These 14 point defects in crystals that contain copper are listed with their distance to the site's neighbours and change in volume per atom, which we calculated with PBEsol in VASP.

| crystal | crystal structure | defect | mean distance to neighbours (Å) | change in volume (%) |
|---|---|---|---|---|
| BaCu2S2 | I4/mmm | Sr-doped, cell of 25 atoms | 3.171 | -1.2 |
| Al4NiCu3 | P4/mmm | 12.5% In | 2.797 | 3.7 |
| Cu2Ru3Mo | P-6m2 | 16.7% Au | 2.763 | 2.2 |
| Al2CuAgTe4 | I-4 | Bi-doped, cell of 32 atoms | 2.703 | 0.5 |
| Cu3PTe4 | I-42m | Zn-doped, cell of 32 atoms | 2.643 | 0.9 |
| AlFeCu3Pd3 | P-4m2 | 16.7% Ga | 2.630 | 1.6 |
| Cu8AgN3 | Cmmm | Pb-doped, cell of 24 atoms | 2.583 | 4.7 |
| CuPd | CsCl type | Li-doped, cell of 32 atoms | 2.560 | -0.1 |
| GaCuS2 | R-3m | Ge-doped, cell of 28 atoms | 2.539 | 0.4 |
| ZnCu | CsCl type | 6.25% Li | 2.530 | -0.2 |
| CuInS2 | I-42d | Ge-doped, cell of 32 atoms | 2.441 | -0.5 |
| YCuAs2 | P4/nmm | P-doped, cell of 32 atoms | 2.382 | -0.6 |
| CoCu2SnS4 | I-42m | Mn-doped, cell of 32 atoms | 2.328 | 0.8 |
| Na3CuO2 | Ibam | Ca-doped, cell of 24 atoms | 2.293 | 4.1 |

Plot change in volume per atom against distance to the site's neighbours for this set and you get a scatter without an obvious trend. Sr-doped BaCu2S2 has the largest distance to the site's neighbours in the table, 3.171 Å, while Ca-doped Na3CuO2 has the smallest, 2.293 Å.